# Crystals of space group P4mm that contain oxygen and their calculated mean nearest-neighbour distance and band gap

The table below lists the mean nearest-neighbour distance and band gap of 14 crystals of space group P4mm that contain oxygen, calculated at the r2SCAN level with the unnamed code. The mean atomic mass is not a calculated result but follows directly from the chemical formula.

```json
[
  {"crystal": "AuBiO2", "mean nearest-neighbour distance (Å)": 2.279, "band gap (eV)": 0.00, "mean atomic mass (u)": 109},
  {"crystal": "La2SnPbO2", "mean nearest-neighbour distance (Å)": 2.645, "band gap (eV)": 0.00, "mean atomic mass (u)": 106},
  {"crystal": "Ge2Sn2TeO", "mean nearest-neighbour distance (Å)": 2.711, "band gap (eV)": 0.00, "mean atomic mass (u)": 88},
  {"crystal": "ZrNb2Pb3O9", "mean nearest-neighbour distance (Å)": 2.144, "band gap (eV)": 0.00, "mean atomic mass (u)": 70},
  {"crystal": "CdSnO2", "mean nearest-neighbour distance (Å)": 2.187, "band gap (eV)": 0.84, "mean atomic mass (u)": 66},
  {"crystal": "Ti2Ge2TeO", "mean nearest-neighbour distance (Å)": 2.545, "band gap (eV)": 0.00, "mean atomic mass (u)": 64},
  {"crystal": "Ba3HfTi2O9", "mean nearest-neighbour distance (Å)": 2.157, "band gap (eV)": 2.21, "mean atomic mass (u)": 55},
  {"crystal": "BaTiO3", "mean nearest-neighbour distance (Å)": 2.084, "band gap (eV)": 2.22, "mean atomic mass (u)": 47},
  {"crystal": "CoSbO3", "mean nearest-neighbour distance (Å)": 1.938, "band gap (eV)": 0.00, "mean atomic mass (u)": 46},
  {"crystal": "CaTi2PbO6", "mean nearest-neighbour distance (Å)": 1.985, "band gap (eV)": 2.36, "mean atomic mass (u)": 44},
  {"crystal": "ZrGeO3", "mean nearest-neighbour distance (Å)": 2.048, "band gap (eV)": 1.68, "mean atomic mass (u)": 42},
  {"crystal": "Sr2ZrTiO6", "mean nearest-neighbour distance (Å)": 2.113, "band gap (eV)": 2.35, "mean atomic mass (u)": 41},
  {"crystal": "MgZrO3", "mean nearest-neighbour distance (Å)": 2.008, "band gap (eV)": 2.89, "mean atomic mass (u)": 33},
  {"crystal": "MgTiO3", "mean nearest-neighbour distance (Å)": 1.874, "band gap (eV)": 3.41, "mean atomic mass (u)": 24}
]
```

For the 6 crystals that contain titanium, the mean band gap amounts to 2.09 eV, whereas the other crystals have a mean of 0.68 eV. Across the table, the mean atomic mass generally runs opposite to the band gap: where the band gap is larger, the mean atomic mass is usually lower. This trend does not hold for every pair, however. Of CdSnO2 and CoSbO3, CdSnO2 has the larger band gap (0.84 eV against 0.00 eV), yet its mean atomic mass (66 u) is higher than that of CoSbO3 (46 u).